Here you find 15 crystals that contain gold with their longitudinal speed of sound, shear modulus and transverse speed of sound, all calculated with PBEsol using SIESTA.

| crystal | structure | longitudinal speed of sound (km/s) | shear modulus (GPa) | transverse speed of sound (km/s) |
|---|---|---|---|---|
| Nb6AuPt | Pm-3 | 5.374 | 86.44 | 2.75 |
| ZrAlAu | half-Heusler | 4.954 | 58.24 | 2.61 |
| HfAlAu | half-Heusler | 4.544 | 65.77 | 2.43 |
| AuPd3 | Cmmm | 4.232 | 46.61 | 1.81 |
| HfInAu | half-Heusler | 4.044 | 57.13 | 2.14 |
| AuPt | WC type | 3.809 | 55.79 | 1.66 |
| MgAuSb | half-Heusler | 3.758 | 29.26 | 1.88 |
| AuPt | P4/mmm | 3.707 | 40.53 | 1.41 |
| NiAu3 | Cu3Au type | 3.647 | 31.62 | 1.35 |
| CuAu3 | Cu3Au type | 3.568 | 35.71 | 1.44 |
| ZnAu3 | R-3m | 3.497 | 31.66 | 1.38 |
| NiAuSn8 | C222 | 3.468 | 25.78 | 1.75 |
| InAuSn | half-Heusler | 3.217 | 17.71 | 1.34 |
| Au2O | Pn-3m | 3.136 | 3.45 | 0.51 |
| In2AuSn2 | I4mm | 2.715 | 7.71 | 0.92 |

The highest shear modulus in the table belongs to Nb6AuPt (86.44 GPa), the lowest to Au2O (3.45 GPa). On the whole, longitudinal speed of sound rises with shear modulus in this table, though not in every case.

Compare CuAu3 with MgAuSb: with shear modulus values of 35.71 GPa and 29.26 GPa, the shear modulus of CuAu3 is higher. Its longitudinal speed of sound, however, is lower, at 3.568 km/s against 3.758 km/s. Among the 3 crystals that contain tin, the shear modulus averages 17.07 GPa. The remaining crystals average 45.18 GPa.